## Calculated electron affinity, minimum direct gap and ionisation energy of films with (0001) faces

This table collects calculated electron affinity, minimum direct gap and ionisation energy for 9 films with (0001) faces, obtained with RPBE as implemented in GPAW. All calculations use structures relaxed beforehand with PBE.

```
crystal           crystal structure                    film  electron affinity (eV)  minimum direct gap (eV)  ionisation energy (eV)
Sn(0001)                   P6_3/mmc         7.7 Å, H-capped                     4.3                      0.3                    4.54
SiSn(0001)                    P-6m2         7.0 Å, H-capped                     3.9                      0.5                    4.40
Ge3N4(0001)                       –   8 Å, N at the surface                     5.0                      0.7                    5.65
Ge15Sb2N18(0001)                  –  8 Å, Sb at the surface                     4.1                      0.8                    4.82
Ge15P2N18(0001)                   –   8 Å, P at the surface                     4.5                      1.0                    5.44
Ge15As2N18(0001)                  –  8 Å, As at the surface                     4.3                      1.0                    5.21
Si3N4(0001)                  P6_3/m                   4.4 Å                     4.4                      1.3                    5.58
In2O3(0001)                    R-3c                   7.4 Å                     4.9                      1.6                    6.55
CaMg2Sb2(0001)                P-3m1                   7.6 Å                     2.5                      1.7                    4.01
```

Of all entries, CaMg2Sb2(0001) has the largest minimum direct gap (1.7 eV) and Sn(0001) the smallest (0.3 eV). The ionisation energy and the minimum direct gap show no clear relation in this table. Although the ionisation energy of Ge3N4(0001) (5.65 eV) is close to that of Si3N4(0001) (5.58 eV), their minimum direct gap differs clearly, at 0.7 eV and 1.3 eV.